Volume per atom and Fermi velocity of crystals with the Heusler structure

Table 1 lists the volume per atom and Fermi velocity of 11 crystals with the Heusler structure, calculated at the revTPSS level with VASP. Only the mean atomic mass is derived from the formula, not from the calculations.

| crystal | volume per atom (Å³) | mean atomic mass (u) | mean Fermi velocity (×10⁵ m/s) |
|---|---|---|---|
| ScInAg2 | 18.70 | 94 | 6.3 |
| MgScAg2 | 18.60 | 71 | 5.2 |
| ScCdAg2 | 18.48 | 93 | 5.3 |
| ScAlAg2 | 17.37 | 72 | 6.2 |
| LiGa2Pd | 13.95 | 63 | 10.8 |
| TiNi2Sn | 13.78 | 71 | 3.2 |
| LiGa2Ir | 13.49 | 85 | 8.4 |
| LiGa2Rh | 13.36 | 62 | 8.6 |
| LiGa2Ru | 13.31 | 62 | 7.1 |
| TiAlNi2 | 12.39 | 48 | 2.9 |
| TiGaNi2 | 12.24 | 59 | 2.8 |

ScInAg2 shows the largest volume per atom in the set, 18.70 Å³, and TiGaNi2 the smallest, 12.24 Å³. With few exceptions, the mean atomic mass is higher where the volume per atom is larger.

For MgScAg2 and LiGa2Ir, the trend does not hold: the volume per atom is 18.60 Å³ for MgScAg2 and 13.49 Å³ for LiGa2Ir, whereas the mean atomic mass is 71 u and 85 u, respectively, so the mean atomic mass of MgScAg2 is lower. Although their volumes per atom are almost equal, 13.49 Å³ for LiGa2Ir and 13.36 Å³ for LiGa2Rh, the mean atomic masses differ markedly: 85 u against 62 u.